The table lists 7 films with (0001) faces. For each one it gives the maximum atomic spin moment, surface energy and work function. All values were calculated with PBEsol in GPAW 26.7.0.

```
crystal       crystal structure   film  max. spin moment of an atom (μB)  surface energy (J/m²)  work function (eV)
V2O3(0001)                 R-3c  9.5 Å                               1.7                    1.9                 3.3
Co3W(0001)             P6_3/mmc  6.1 Å                               0.7                    3.2                 5.2
Fe3Ni2(0001)               R-3m  4.0 Å                               2.7                    2.6                 4.8
MnFe2(0001)               P-3m1  4.8 Å                               2.6                    2.9                 4.3
Co3Mo(0001)            P6_3/mmc  6.0 Å                               0.8                    3.0                 5.1
GaCo3(0001)            P6_3/mmc  4.0 Å                               1.6                    1.9                 4.9
Fe3Sn(0001)            P6_3/mmc  8.5 Å                               2.3                    1.7                 4.6
```

The maximum atomic spin moment is largest for Fe3Ni2(0001) (2.7 μB) and smallest for Co3W(0001) (0.7 μB). Compare the maximum atomic spin moment and work function columns. Mostly, where the maximum atomic spin moment is larger, the work function is smaller. Take Fe3Ni2(0001) and V2O3(0001). The maximum atomic spin moment of Fe3Ni2(0001) is larger (2.7 μB vs. 1.7 μB), but its work function is larger (4.8 eV vs. 3.3 eV). This goes against the trend.